This entry recorded the elastic constant C33 and elastic constant C44 of 10 crystals of three elements. All values were calculated at the PBE level with GPAW.

```
crystal,structure,C33 (GPa),C44 (GPa)
TaNbC2,P-6m2,718.7,59.5
NbVC,P3m1,403.4,36.8
Hf2SiC,P4/mmm,359.1,68.5
ScBN2,P4/mmm,321.2,111.5
NiPdBi2,P-3m1,122.8,41.1
Cd2HgS3,P3m1,86.4,14.7
HfWTe8,P422,80.5,12.2
LaSnPb2,P4/mmm,67.6,27.9
Cd2SeS,P-4m2,61.7,23.6
ZnCdTe2,I-42d,53.8,23.9
```

- A higher elastic constant C33 mostly went together with a higher elastic constant C44.
- Not every crystal followed this tendency. HfWTe8, with an elastic constant C33 of 80.5 GPa, had a higher elastic constant C33 than ZnCdTe2 (53.8 GPa), yet its elastic constant C44 of 12.2 GPa was lower than the 23.9 GPa of ZnCdTe2.
- TaNbC2 and ScBN2 likewise did not follow the tendency: with 718.7 GPa against 321.2 GPa, TaNbC2 had the higher elastic constant C33, while its elastic constant C44 was lower, at 59.5 GPa against 111.5 GPa for ScBN2.
- Of the crystals listed, ScBN2 had the highest elastic constant C44, 111.5 GPa, and HfWTe8 had the lowest elastic constant C44, 12.2 GPa.
- The 3 crystals that contain cadmium had a mean elastic constant C44 of 20.7 GPa, the others a mean of 51.1 GPa.